For 14 crystals that contain calcium, the density, band gap and formation energy were calculated with PW91 in SIESTA and are given in the table.

| crystal | density (g/cm³) | band gap (eV) | formation energy (eV/atom) |
|---|---|---|---|
| CaBi3 (Cu3Au type) | 8.80 | 0.0 | -0.4239 |
| CaCu5 (P6/mmm) | 6.50 | 0.0 | -0.1313 |
| CaCdAsCl (P-6m2) | 3.72 | 0.0 | -1.1725 |
| CaPt5 (P6/mmm) | 15.15 | 0.0 | -0.5568 |
| SrCaSn2O6 (P4/mmm) | 5.51 | 0.6 | -2.1258 |
| CaMg2Sb2 (P-3m1) | 3.80 | 0.9 | -0.7627 |
| CaAu2O4 (I4_1/a) | 8.85 | 1.5 | -1.1863 |
| CaZrAl2O6 (P4/mmm) | 4.66 | 1.7 | -3.1592 |
| BaCaTi2O6 (P4/mmm) | 4.95 | 1.8 | -3.2788 |
| CaTi2PbSO5 (Amm2) | 4.99 | 1.8 | -2.5979 |
| Ca2TiSiO6 (Fm-3m) | 3.98 | 2.4 | -3.1347 |
| CaI2 (Pnnm) | 3.87 | 3.4 | -1.9128 |
| CaBr2 (Pnnm) | 3.30 | 4.6 | -2.3035 |
| CaCl2 (Pnnm) | 2.13 | 5.3 | -2.6145 |

The series CaCl2 5.3 eV, CaBr2 4.6 eV, CaI2 3.4 eV changes one element down a group, and each step gives a fall in band gap. The tendency is clear but not strict: a higher formation energy usually means a smaller band gap. The tendency fails for CaI2 and CaZrAl2O6. Although CaI2 has the higher formation energy (-1.9128 eV/atom against -3.1592 eV/atom), its band gap is larger (3.4 eV against 1.7 eV). CaBr2 and BaCaTi2O6 also break the trend. CaBr2 has the higher formation energy, -2.3035 eV/atom against -3.2788 eV/atom, yet its band gap is larger than that of BaCaTi2O6, 4.6 eV against 1.8 eV. Nearly equal formation energy does not mean nearly equal band gap. For CaTi2PbSO5 and CaCl2 the formation energy is -2.5979 eV/atom and -2.6145 eV/atom, the band gap 1.8 eV and 5.3 eV. PW91 usually gives volumes slightly larger than measured, and so densities slightly too low.